Table of band gap and refractive index for crystals that contain gallium

Using the unnamed code with r2SCAN+D3(BJ), we calculated the band gap and refractive index of 19 crystals that contain gallium. Here are the numbers. The mean atomic mass in the table comes straight from the formula, not from the calculations.

| crystal | band gap (eV) | mean atomic mass (u) | long-wavelength refractive index |
|---|---|---|---|
| GaCuO2 (P6_3/mmc) | 1.363 | 41 | 2.343 |
| LaGaO3 (R-3c) | 4.552 | 51 | 2.154 |
| GaAlN2 (P3m1) | 3.464 | 31 | 2.175 |
| ScGa2N3 (Cm) | 2.663 | 38 | 2.415 |
| Ga2InN3 (Cmc2_1) | 1.438 | 49 | 2.466 |
| LiGa2AgSe4 (I-4) | 1.860 | 71 | 2.520 |
| Al2GaInN4 (P-42m) | 2.423 | 37 | 2.275 |
| AlGa2N3 (Cm) | 3.127 | 35 | 2.221 |
| ScAlGa4N6 (Cm) | 2.901 | 36 | 2.323 |
| YScGaN3 (P3m1) | 1.165 | 41 | 2.910 |
| GaP (zinc blende) | 1.822 | 50 | 3.049 |
| AlGaAg2O4 (P-3m1) | 1.336 | 47 | 2.334 |
| Sc3GaIn2N6 (R3) | 2.007 | 43 | 2.502 |
| AgGaS2 (I-42d) | 1.621 | 60 | 2.501 |
| GaN (wurtzite) | 2.412 | 42 | 2.321 |
| GaP (wurtzite) | 1.767 | 50 | 3.022 |
| Al3Ga2InN6 (P31m) | 2.676 | 35 | 2.229 |
| AlGa2Ag3O6 (C2/m) | 1.425 | 49 | 2.342 |
| Sc3Ga2InN6 (R3) | 2.275 | 39 | 2.483 |

For the refractive index, the range runs from 2.154 for LaGaO3 up to 3.049 for GaP (zinc blende). There is a tendency for a higher refractive index to come with a smaller band gap, with some exceptions. For LiGa2AgSe4 against AlGaAg2O4 it works the other way: the higher refractive index belongs to LiGa2AgSe4 (2.520 against 2.334), but the band gap of LiGa2AgSe4 is larger (1.860 eV against 1.336 eV). Sc3GaIn2N6 is another exception: its refractive index is higher than that of AlGa2Ag3O6 (2.502 against 2.342), yet its band gap is larger (2.007 eV against 1.425 eV). A good pair to compare is ScAlGa4N6 and AlGaAg2O4. Their refractive indices are close, at 2.323 and 2.334, while their band gaps are well apart, at 2.901 eV and 1.336 eV.